A table of crystals of space group C2/m that contain nitrogen with their Poisson's ratio, Young's modulus and transverse speed of sound

The following table gives the calculated Poisson's ratio, Young's modulus and transverse speed of sound for each of 9 crystals of space group C2/m that contain nitrogen. All values were obtained with MACE-MPA-0 in MACE.

| crystal | Poisson's ratio | Young's modulus (GPa) | transverse speed of sound (km/s) |
|---|---|---|---|
| Nb2Mo4N3 | 0.38 | 193.01 | 2.807 |
| Hf3CrN4 | 0.30 | 255.04 | 2.841 |
| ScAlIn2N4 | 0.26 | 265.64 | 4.040 |
| Sc5Ga2N7 | 0.25 | 294.36 | 4.850 |
| Sc3InN4 | 0.21 | 316.43 | 4.915 |
| Zr4HfN5 | 0.28 | 330.31 | 3.913 |
| ZrSi3Ge2N8 | 0.24 | 337.59 | 5.150 |
| YSc4N5 | 0.18 | 348.41 | 5.675 |
| ZrTi5N6 | 0.26 | 360.40 | 5.007 |

On the whole, crystals with a higher Poisson's ratio have a lower transverse speed of sound. Consider, as a counterexample, ZrTi5N6 and Sc5Ga2N7. The Poisson's ratio is 0.26 for ZrTi5N6 and 0.25 for Sc5Ga2N7, whereas the transverse speed of sound is 5.007 km/s and 4.850 km/s, so the transverse speed of sound of ZrTi5N6 is higher despite its higher Poisson's ratio. The mean Poisson's ratio is 0.23 among the 4 crystals that contain scandium and 0.29 among the rest.